Crystals that contain oxygen: density and volume per atom

For 21 crystals that contain oxygen, we worked out the density and volume per atom. The method was MACE-MPA-0, and the program was MACE. The table shows the values. Unlike the other columns, the mean atomic mass is not calculated. It is taken from the formula.

| crystal | structure | density (g/cm³) | mean atomic mass (u) | volume per atom (Å³) |
|---|---|---|---|---|
| La2NiSnO6 | P2_1/c | 6.9 | 55 | 13.249 |
| HfCdO3 | C2/m | 7.7 | 68 | 14.584 |
| MnBiO3 | R3m | 7.8 | 62 | 13.212 |
| MgSc2ZrO6 | P2_1/c | 4.4 | 30 | 11.439 |
| Mg2GeSnO6 | C2/m | 5.4 | 34 | 10.395 |
| Sr4HfTiNb2O12 | I4/mmm | 5.9 | 48 | 13.419 |
| CsAgH4SO5 | Cm | 3.2 | 30 | 15.661 |
| MgZrO3 | Imma | 4.4 | 33 | 12.295 |
| ScAgO3 | P6_3cm | 5.3 | 40 | 12.667 |
| LiLaSn2O6 | Pmm2 | 5.8 | 48 | 13.620 |
| BaCaTiNbO6 | P4mm | 5.2 | 41 | 13.191 |
| SrHfFe2O6 | R3 | 6.4 | 47 | 12.291 |
| Al2Ga2Bi2O9 | Pbam | 6.5 | 50 | 12.950 |
| Y2NiO4 | I4/mmm | 5.9 | 43 | 12.146 |
| Mg5CdO6 | P2/m | 4.4 | 27 | 10.355 |
| LaAl2BiO6 | P-3m1 | 6.2 | 50 | 13.391 |
| LuScSi2O7 | C2 | 4.8 | 35 | 12.262 |
| Ba3SrZr2Sn2O12 | I4mm | 6.2 | 56 | 14.874 |
| SiGePb2O8 | Pmmm | 7.4 | 54 | 11.984 |
| RuWO5 | I4mm | 4.9 | 52 | 17.667 |
| MgCu3O4 | P-43m | 4.9 | 35 | 11.891 |

There is a trend in the table. Crystals with a higher density tend to have a higher mean atomic mass. Y2NiO4 does not fit the trend when compared with RuWO5. It has the higher density of the two (5.9 g/cm³ and 4.9 g/cm³). However, its mean atomic mass is lower (43 u and 52 u). Heavier atoms do not make RuWO5 denser than Y2NiO4. Its atoms take up more room, with 17.667 Å³ per atom against 12.146 Å³. So its density is lower.